## Calculated electron affinity and mean nearest-neighbour distance for films that contain aluminium

Using VASP and PBEsol, the electron affinity and mean nearest-neighbour distance were calculated for 13 films that contain aluminium. The results are tabulated below.

| crystal | crystal structure | film | electron affinity (eV) | mean nearest-neighbour distance (Å) |
|---|---|---|---|---|
| AlB3P2N2(010) | Cm | 6.1 Å | 3.997 | 1.6479 |
| AlBPN(010) | Cm | 6.1 Å | 3.764 | 1.7144 |
| Al2O3(10-11) | R-3c | 5.9 Å | 3.279 | 1.8165 |
| GaAlN2(100) | Pmn2_1 | 4.7 Å | 3.878 | 1.8398 |
| AlGaCu2O4(10-10) | P-3m1 | 10.1 Å | 4.070 | 1.8619 |
| AlN(11-20) | P6_3/mmc | 13.2 Å | 2.578 | 1.8938 |
| Al5P3N2(110) | – | 10 Å, N at the surface | 4.546 | 2.1109 |
| Al2BAs3(010) | Imm2 | 22.8 Å | 4.123 | 2.2197 |
| Al2Ga2InP5(100) | Imm2 | 3.9 Å | 3.764 | 2.3117 |
| AlP(110) | zinc blende | 17.4 Å | 4.673 | 2.3517 |
| Al2S3(0001) | R-3c | 8.2 Å | 4.627 | 2.3606 |
| Al6SbAsP4(010) | Cm | 11.9 Å | 4.539 | 2.3810 |
| Al2In3As4N(010) | R3m | 6.0 Å | 4.606 | 2.3863 |

Crystals with a larger mean nearest-neighbour distance tend to have a larger electron affinity as well, although the trend is not without exceptions. A case that does not fit is the comparison of AlN(11-20) (mean nearest-neighbour distance 1.8938 Å, electron affinity 2.578 eV) with AlB3P2N2(010) (mean nearest-neighbour distance 1.6479 Å, electron affinity 3.997 eV), where the larger mean nearest-neighbour distance is accompanied by a smaller electron affinity.

A second departure is seen for Al2Ga2InP5(100) relative to AlGaCu2O4(10-10): the mean nearest-neighbour distance of Al2Ga2InP5(100) is larger, 2.3117 Å versus 1.8619 Å, whereas its electron affinity is smaller, 3.764 eV versus 4.070 eV. The electron affinity is largest for AlP(110) and smallest for AlN(11-20), with values of 4.673 eV and 2.578 eV respectively.